Each row gives the calculated Debye temperature, maximum zone-centre phonon frequency without LO shift and elastic constant C11 for one of 8 crystals that contain bromine. The calculations used MACE-MPA-0, run in MACE 0.3.16.

| crystal | structure | elastic Debye temperature (K) | max. phonon at Γ, no LO shift (cm⁻¹) | C11 (GPa) |
|---|---|---|---|---|
| Ag3I2Br | P-3m1 | 127.74 | 113.4 | 48.35 |
| CuAgIBr | R3m | 134.60 | 145.1 | 45.88 |
| Na3BrCl2 | P-6m2 | 203.53 | 252.3 | 35.71 |
| RbScPBr | R3m | 235.14 | 279.0 | 58.73 |
| KScPBr | R3m | 275.57 | 278.9 | 65.26 |
| Sc2PBr3 | P4/mmm | 320.23 | 210.4 | 112.44 |
| KBa2BrO6 | Fm-3m | 349.77 | 629.7 | 152.32 |
| Ba2NaBrO6 | Fm-3m | 365.86 | 594.9 | 119.48 |

Of all entries, KBa2BrO6 has the highest maximum zone-centre phonon frequency without LO shift, at 629.7 cm⁻¹. Ag3I2Br has the lowest, at 113.4 cm⁻¹. Crystals with a higher maximum zone-centre phonon frequency without LO shift tend to have a higher Debye temperature as well. RbScPBr and Sc2PBr3 depart from this. RbScPBr has the higher maximum zone-centre phonon frequency without LO shift (279.0 cm⁻¹ against 210.4 cm⁻¹), yet its Debye temperature is lower (235.14 K against 320.23 K).